The table below lists the calculated Debye temperature and effective electron mass of 7 crystals that contain titanium, obtained with PBEsol in the unnamed code.

```
crystal,structure,elastic Debye temperature (K),electron mass (mₑ)
Sr3Zr2TiO9,Cmmm,525.45,0.64
Ba2TiPbO6,Amm2,409.78,0.58
Ba2HfTiO6,P4/mmm,537.23,0.62
Ti4Pt4Si3Ge,P-43m,360.81,0.54
Ti4Co4Sb3As,P-43m,442.57,2.28
Ti4PdPt3Ge4,P-43m,331.12,0.54
Ti3GeO8,C2/m,761.18,0.77
```

There is a general trend for the Debye temperature to be higher where the effective electron mass is larger. Still, there are departures from the trend, such as Ti4Co4Sb3As and Ba2HfTiO6. Here Ti4Co4Sb3As has the larger effective electron mass, at 2.28 mₑ against 0.62 mₑ, while its Debye temperature is lower, at 442.57 K against 537.23 K.